Ionisation energy, band gap and electron affinity of films with (110) faces from calculation

I ran MS2 calculations in VASP 6.6.1 for 9 films with (110) faces, and the table gives the ionisation energy, band gap and electron affinity that came out of them. All structures come from an earlier relaxation with r2SCAN.

```
crystal,crystal structure,film,ionisation energy (eV),band gap (eV),electron affinity (eV)
InN(110),zinc blende,10.6 Å,5.24,0.45,4.79
HgTe(110),zinc blende,9.2 Å,5.01,0.78,4.23
Pb2SeS(110),P4/mmm,9.0 Å,4.48,0.86,3.62
InSb(110),zinc blende,4.6 Å,4.90,1.12,3.78
CaSe(110),rock salt,10.4 Å,4.39,2.10,2.28
CdSe(110),zinc blende,4.4 Å,5.86,2.14,3.73
Na2Se(110),antifluorite,4.8 Å,4.50,2.53,1.97
MgO(110),zinc blende,16.3 Å,5.59,3.20,2.39
Ta2O5(110),C2/c,9.1 Å,6.71,3.21,3.50
```

A larger band gap usually goes with a smaller electron affinity here. The tendency does not hold for Ta2O5(110) and CaSe(110). The band gap of Ta2O5(110) is 3.21 eV and that of CaSe(110) is 2.10 eV, but the electron affinity of Ta2O5(110), 3.50 eV, is larger than the 2.28 eV of CaSe(110). I find almost the same band gap for CaSe(110) and CdSe(110), 2.10 eV against 2.14 eV, while the electron affinity differs clearly: 2.28 eV against 3.73 eV.